Band gaps for a set of crystals of three elements

We report the band gaps of 16 crystals of three elements. The values were obtained from LDA+U calculations in VASP 6.6.1. Structural relaxation was carried out earlier with a separate method, PBEsol. The mean atomic mass follows from the formula alone and does not come from the calculations.

| crystal | structure | band gap (eV) | mean atomic mass (u) |
|---|---|---|---|
| LiWO2 | R-3m | 0.00 | 55.7 |
| GeTeO4 | Cmmm | 0.47 | 44.0 |
| SnTeO4 | Cmmm | 0.62 | 51.7 |
| ZnGeO3 | C2/c | 2.06 | 37.2 |
| ZnCr2O4 | I4_1/amd | 2.57 | 33.3 |
| LiTiO2 | R-3m | 0.00 | 21.7 |
| Pd3TeO6 | R3 | 0.00 | 54.3 |
| CuScO2 | P-6m2 | 0.00 | 35.1 |
| ZnSnO3 | R3c | 1.59 | 46.4 |
| HfZnO3 | R3c | 3.78 | 58.4 |
| MgCr2O4 | I4_1/amd | 2.69 | 27.5 |
| ZrTiO4 | P-4m2 | 2.70 | 33.8 |
| NaCoF4 | Cmmm | 1.85 | 26.3 |
| ZnCd2Te3 | I-4m2 | 0.77 | 112.2 |
| CrAg2O4 | Cmcm | 1.03 | 47.4 |
| GdGa3O6 | R3 | 2.73 | 46.2 |

The 4 crystals that contain tellurium have a mean band gap of 0.46 eV, compared with 1.75 eV for the others. No consistent trend connects the mean atomic mass with the band gap in this table.